Values for Debye temperature and longitudinal speed of sound of 14 crystals of space group P-43m come from PET-OMAD-S calculations run in UPET.

| crystal | elastic Debye temperature (K) | longitudinal speed of sound (km/s) |
|---|---|---|
| ZnHg3Se4 | 168 | 3.2 |
| Cu4ICl3 | 191 | 3.8 |
| ZnCd3Se4 | 202 | 3.7 |
| Ga3InSb4 | 225 | 3.8 |
| Mg3BeSe4 | 281 | 4.7 |
| Ga3InAs4 | 282 | 4.4 |
| Si4GeSn3 | 304 | 4.9 |
| Li4ZnCd3As4 | 308 | 4.3 |
| Li4Zn3CdAs4 | 351 | 4.7 |
| Zn4SO3 | 352 | 5.6 |
| Ga3InP4 | 357 | 5.4 |
| Zn3GaN4 | 381 | 5.9 |
| Ga3InN4 | 516 | 6.6 |
| Mg4SnN4 | 624 | 7.5 |

A higher longitudinal speed of sound usually goes with a higher Debye temperature. One exception is Mg3BeSe4. Its longitudinal speed of sound is higher than that of Li4ZnCd3As4 (4.7 km/s vs 4.3 km/s), but its Debye temperature is lower (281 K vs 308 K).